### Results for point defects in crystals that contain zinc: maximum shift of a host atom and outward shift of the neighbours

We calculated the maximum shift of a host atom and outward shift of the neighbours of 14 point defects in crystals that contain zinc with SevenNet-0, using SevenNet 0.13.0, and collected the results in this table.

```
crystal     crystal structure                                                                defect  max. shift of a host atom (Å)  mean outward shift of neighbours (Å)
MgZn4CdO6                P3m1                            Zn vacancy (site 1 of 4), cell of 35 atoms                           0.46                                   0.4
ZnCdSn2O6                  R3                                   Cd-on-Zn antisite, cell of 40 atoms                           0.15                                   0.1
Li2ZnPd4Sn               R-3m                                   Pd-on-Zn antisite, cell of 32 atoms                           0.12                                   0.1
ZnCd3S4                    Cm                             S vacancy (site 1 of 4), cell of 31 atoms                           0.62                                   0.1
Mn2ZnO4              I4_1/amd                                   Mn-on-Zn antisite, cell of 28 atoms                           0.04                                   0.0
ZnTe                 wurtzite  Te vacancy, +1% biaxial strain in the (0001) plane, cell of 35 atoms                           1.56                                   0.0
ZnSnO3                    R32                                   Sn-on-Zn antisite, cell of 40 atoms                           0.26                                   0.0
Mg2ZnO3                P2_1/m                   O vacancy (next to 5 Mg and 1 Zn), cell of 23 atoms                           0.61                                   0.0
MgZnO2                   R-3m                                   Mg-on-Zn antisite, cell of 28 atoms                           0.03                                   0.0
Zn2Hg2SeS3               P3m1            Se-on-Hg antisite (next to 3 S and 1 Se), cell of 32 atoms                           0.32                                   0.0
Zn3SeS2                  P3m1                            Zn vacancy (site 2 of 6), cell of 35 atoms                           0.16                                   0.0
ZnS                       R3m                            Zn vacancy (site 1 of 3), cell of 23 atoms                           0.09                                  -0.1
Mg7Zn                   P-6m2                     Zn-on-Mg antisite (site 1 of 3), cell of 48 atoms                           0.17                                  -0.1
Zn2SeS                  P-4m2                                          Zn vacancy, cell of 31 atoms                           0.18                                  -0.1
```

For this set, the outward shift of the neighbours and the maximum shift of a host atom look largely unrelated. At 1.56 Å, the maximum shift of a host atom of the Te vacancy in ZnTe is the largest maximum shift of a host atom here. The smallest maximum shift of a host atom is that of the Mg-on-Zn antisite in MgZnO2, at 0.03 Å.